The following table gives the substitution energy, density of states near the Fermi level and distance to the site's neighbours for 13 aluminium-doped crystals. The values are results of PBE calculations run in the unnamed code.

```
crystal,crystal structure,defect,substitution energy (eV),DOS within 0.4 eV of the Fermi level (states/eV per atom),mean distance to neighbours (Å)
VFeB2,Amm2,"Al-doped, cell of 28 atoms",0.81,0.547,2.27
Si5Sn3,R3m,"Al-doped, cell of 32 atoms",0.15,0.114,2.52
NiPdSiGe,Pmn2_1,"Al-doped, cell of 32 atoms",-0.43,0.307,2.60
GaSn,I-4m2,"Al-doped, cell of 32 atoms",0.32,0.534,2.80
NiPtIr2Si4,Pm,"Al-doped, cell of 32 atoms",-0.05,0.258,2.60
Ti3WSi8,Amm2,"Al-doped, cell of 48 atoms",-0.20,0.404,2.63
CaZn2Sb2,P-3m1,"Al-doped, cell of 30 atoms",0.44,0.136,2.72
Pd2SiGe,Pmc2_1,"Al-doped, cell of 32 atoms",-0.69,0.280,2.68
W3MoSi8,Cmmm,"Al-doped, cell of 36 atoms",0.07,0.159,2.65
WSiC2,P3m1,"Al-doped, cell of 48 atoms",0.09,0.354,2.02
ZnCuO2,P-4m2,"Al-doped, cell of 32 atoms",-4.33,0.566,1.79
WSiGe,Pmmn,"Al-doped, cell of 24 atoms",-0.68,0.225,2.70
La5Pb3,P6_3/mcm,"Al-doped, cell of 32 atoms",1.05,1.126,3.56
```

- The highest density of states near the Fermi level in the table belongs to Al-doped La5Pb3 (1.126 states/eV per atom), whereas the lowest density of states near the Fermi level is found for Al-doped Si5Sn3 (0.114 states/eV per atom).
- For the crystals considered here, the substitution energy and the density of states near the Fermi level vary largely independently of each other.
- For the rest of the table the mean density of states near the Fermi level is 0.582 states/eV per atom, whereas for the 8 crystals that contain silicon it is 0.263 states/eV per atom.

Defect energies here refer to neutral defects, with the pure elements as the source and sink of exchanged atoms.